Calculated extinction coefficient at 193 nm and mean nearest-neighbour distance of crystals that contain selenium

This table gives calculated extinction coefficient at 193 nm and mean nearest-neighbour distance for 16 crystals that contain selenium. The calculations used PBEsol and were run in GPAW.

```
crystal      structure  extinction coefficient at 193 nm  mean nearest-neighbour distance (Å)
AlCuSe2            R3m                             2.273                               2.3681
Ge4Te2SeS           Cm                             2.231                               2.6469
Ge8TeSe2S5          Cm                             2.191                               2.5298
Cu2ZnSnSe4       I-42m                             2.131                               2.4217
Ge3Te2Se        I4/mmm                             2.085                               2.8381
Ga2TeSeS            Cc                             2.047                               2.4142
Zn3PbSe4         Pm-3m                             1.864                               2.7566
Pb3Te2Se        I4/mmm                             1.776                               3.1027
ZnPbSe2         P4/mmm                             1.706                               2.8647
Ag4TeSe2S3        C2/m                             1.679                               2.6377
HgSe          P6_3/mmc                             1.637                               2.6372
Ag4TeSe5          I4/m                             1.605                               2.7148
CdSnSe            Cmme                             1.603                               2.8694
HgGeSe          P2_1/m                             1.547                               2.6766
ZrZnCuAgSe4        I-4                             1.485                               2.4445
ZrZnAg2Se4       I-42m                             1.482                               2.5025
```

AlCuSe2 has the highest extinction coefficient at 193 nm in the table, at 2.273. ZrZnAg2Se4 has the lowest extinction coefficient at 193 nm, at 1.482. Knowing the mean nearest-neighbour distance of a crystal in this table says little about its extinction coefficient at 193 nm. In the table, 4 crystals contain silver. Their mean extinction coefficient at 193 nm is 1.563, compared with 1.924 for the rest. The mean nearest-neighbour distance of Cu2ZnSnSe4 (2.4217 Å) is close to that of ZrZnCuAgSe4 (2.4445 Å). Their extinction coefficient at 193 nm, however, differs clearly, at 2.131 against 1.485.